Mean nearest-neighbour distance and density of crystals that contain tantalum

Calculated data: mean nearest-neighbour distance and density of 6 crystals that contain tantalum. Method: PET-OMat-S. Program: UPET. The mean atomic mass is given for reference. It follows directly from the formula.

```
crystal,mean nearest-neighbour distance (Å),density (g/cm³),mean atomic mass (u)
TaSn (P-3m1),2.81,10.11,149.83
TaNbIr4Mo2Si4 (Pm),2.46,12.69,112.25
TaNbSe5 (Cmcm),2.46,3.91,95.53
Ta3Al5 (Pmmm),2.75,8.58,84.72
TaIrO4 (Pmmm),2.01,10.48,72.86
Ta2Nb2VC5 (Imm2),2.19,10.00,65.87
```

- For mean nearest-neighbour distance, the top value is 2.81 Å, for TaSn. The bottom value is 2.01 Å, for TaIrO4.
- The mean nearest-neighbour distance follows the mean atomic mass in most cases. A higher mean atomic mass tends to mean a larger mean nearest-neighbour distance.
- Compare TaNbIr4Mo2Si4 with Ta3Al5. TaNbIr4Mo2Si4 has the higher mean atomic mass (112.25 u against 84.72 u), but its mean nearest-neighbour distance is smaller (2.46 Å against 2.75 Å).